A survey of crystals of space group Fmm2 that contain selenium by calculated formation energy and lattice parameter a

In what follows, 8 crystals of space group Fmm2 that contain selenium are compared by their formation energy and lattice parameter a, all calculated with PET-OMAD-S in UPET.

```
crystal       formation energy (eV/atom)   a (Å)
Li3PSe2S2                        −0.8438  8.0402
Mg2Zn2Te3Se                      −0.6719  8.6071
Mg2Cd2Te3Se                      −0.6638  8.9837
Zn2Cd2TeSeS2                     −0.5775  8.1179
Ga2In2TeSe3                      −0.4095  6.3765
In4Te2SeS                        −0.3266  6.9059
Sn2Se3S                          −0.2305  7.3016
Si2Se3S                           0.1082  6.3329
```

Where the lattice parameter a is larger, the formation energy is usually lower. An exception appears with Mg2Cd2Te3Se and Li3PSe2S2. Although Mg2Cd2Te3Se has the larger lattice parameter a (8.9837 Å against 8.0402 Å), its formation energy of −0.6638 eV/atom is higher than the −0.8438 eV/atom of Li3PSe2S2. Sn2Se3S and Ga2In2TeSe3 likewise run against the tendency, since Sn2Se3S combines a larger lattice parameter a (7.3016 Å versus 6.3765 Å for Ga2In2TeSe3) with a formation energy of −0.2305 eV/atom, which is higher than the −0.4095 eV/atom found for Ga2In2TeSe3. The lattice parameter a ranges from 6.3329 Å for Si2Se3S to 8.9837 Å for Mg2Cd2Te3Se.